Density of states near the Fermi level, minimum optical phonon frequency and maximum zone-centre phonon frequency without LO shift for a set of crystals of three elements

The table lists the density of states near the Fermi level, minimum optical phonon frequency and maximum zone-centre phonon frequency without LO shift of 12 crystals of three elements, calculated with PBE in VASP 6.6.1. The mean atomic mass is derived from the formula of each crystal and is not a calculated quantity.

| crystal | DOS within 0.2 eV of the Fermi level (states/eV per atom) | mean atomic mass (u) | min. optical phonon at Γ (cm⁻¹) | max. phonon at Γ, no LO shift (cm⁻¹) |
|---|---|---|---|---|
| ScVC2 (R-3m) | 0.22 | 29.98 | 193 | 688.87 |
| NbSiC2 (P-4m2) | 0.67 | 36.25 | 195 | 676.25 |
| YSc2N3 (P-3m1) | 0.02 | 36.81 | 144 | 602.92 |
| AlCoAg (P3m1) | 0.75 | 64.59 | 76 | 303.07 |
| MgGa2Sb2 (R-3m) | 0.16 | 81.45 | 53 | 232.11 |
| TaHgO3 (cubic perovskite) | 0.31 | 85.91 | −110 | 450.69 |
| LiAg2Sb (Heusler) | 0.12 | 86.11 | 76 | 223.96 |
| AlRu2W (Heusler) | 1.02 | 103.24 | 140 | 301.83 |
| Ru2ReSi (Heusler) | 1.36 | 104.11 | 59 | 215.83 |
| ScTlGe (half-Heusler) | 0.90 | 107.32 | 92 | 153.82 |
| InAuSb2 (P3m1) | 0.59 | 138.83 | 27 | 157.39 |
| SrSnBi2 (I4/mmm) | 0.61 | 156.07 | −28 | 118.74 |

The mean atomic mass is mostly lower where the maximum zone-centre phonon frequency without LO shift is higher, though not in every case. The tendency does not hold for TaHgO3 and AlCoAg. The maximum zone-centre phonon frequency without LO shift of TaHgO3 is higher, 450.69 cm⁻¹ against 303.07 cm⁻¹, but its mean atomic mass, 85.91 u, is higher than that of AlCoAg, 64.59 u. The mean maximum zone-centre phonon frequency without LO shift is 204.49 cm⁻¹ among the 3 crystals that contain antimony and 390.22 cm⁻¹ among the others. Phonon frequencies listed with a negative sign are imaginary. A structure that has such a mode is not stable in the form considered here.